Crystals with the Heusler structure, calculated lattice parameter a and minimum optical phonon frequency

The table below lists the lattice parameter a and minimum optical phonon frequency of 17 crystals with the Heusler structure, as calculated with PBEsol in VASP. The mean atomic mass is included for reference. It is obtained from the formula, not from the calculations.

```
crystal  mean atomic mass (u)   a (Å)  min. optical phonon at Γ (cm⁻¹)
LiNi2Sn                 60.76  5.9187                              155
Li2AlTl                 61.31  6.5304                              132
Co2NiGe                 62.30  5.5898                              174
LiAl2Ir                 63.28  5.9945                              211
VInFe2                  69.36  5.8864                              175
Mg2AgSb                 69.56  6.9431                               65
LiGaAg2                 73.10  6.2454                              103
LiAgPd2                 81.91  6.1657                              128
Ni2AuSi                 85.61  5.8320                              170
LiGa2Au                 85.84  6.2930                              111
HfZnCu2                 92.74  6.0863                              144
ScZn2Au                 93.17  6.3205                              115
CsNa2Bi                 96.97  8.1241                               52
Ni2HgGe                 97.65  6.0472                              128
ZrCdAg2                104.84  6.6573                              112
LiSnPb2                135.01  7.4837                               55
MnPt2Sn                140.95  6.3592                               64
```

The lowest minimum optical phonon frequency is obtained for CsNa2Bi, with 52 cm⁻¹, and the highest for LiAl2Ir, with 211 cm⁻¹. A larger lattice parameter a tends to go with a lower minimum optical phonon frequency in this table. This does not hold for Li2AlTl and LiGaAg2. The lattice parameter a of Li2AlTl is larger (6.5304 Å against 6.2454 Å), but its minimum optical phonon frequency is higher (132 cm⁻¹ against 103 cm⁻¹). Another deviation is observed for LiAl2Ir relative to Ni2AuSi. The lattice parameter a of LiAl2Ir is larger (5.9945 Å versus 5.8320 Å), whereas the minimum optical phonon frequency of LiAl2Ir, at 211 cm⁻¹, is higher than that of Ni2AuSi, at 170 cm⁻¹. Averaged over the 4 crystals that contain nickel, the minimum optical phonon frequency is 157 cm⁻¹, and averaged over the others, 113 cm⁻¹. LiAl2Ir (lattice parameter a 5.9945 Å, minimum optical phonon frequency 211 cm⁻¹) and HfZnCu2 (lattice parameter a 6.0863 Å, minimum optical phonon frequency 144 cm⁻¹) agree closely in the first property but not in the second.